**Calculated net spin moment per atom and volume per atom of crystals of space group Pmm2**

The table below lists the net spin moment per atom and volume per atom of 6 crystals of space group Pmm2, all of which were calculated with PBEsol in VASP.

| crystal | net moment per atom (μB) | volume per atom (Å³) |
|---|---|---|
| La4Mn3CoSi4 | 0.332 | 19.482 |
| Fe3Co4Ni4Pt | 1.429 | 11.012 |
| Mn3Co4Ni5 | 1.002 | 10.465 |
| AlCoCu4Ag2 | 0.192 | 13.006 |
| FeCoNiPt | 1.364 | 11.945 |
| MnFeW2Si4 | 0.207 | 12.958 |

In most cases, the crystals with a larger net spin moment per atom are the ones whose volume per atom is smaller, so the two properties tend to change in opposite directions. Not all crystals fit this pattern, as the case of La4Mn3CoSi4 and AlCoCu4Ag2 shows: the net spin moment per atom of La4Mn3CoSi4 is larger (0.332 μB against 0.192 μB), while its volume per atom is larger (19.482 Å³ against 13.006 Å³).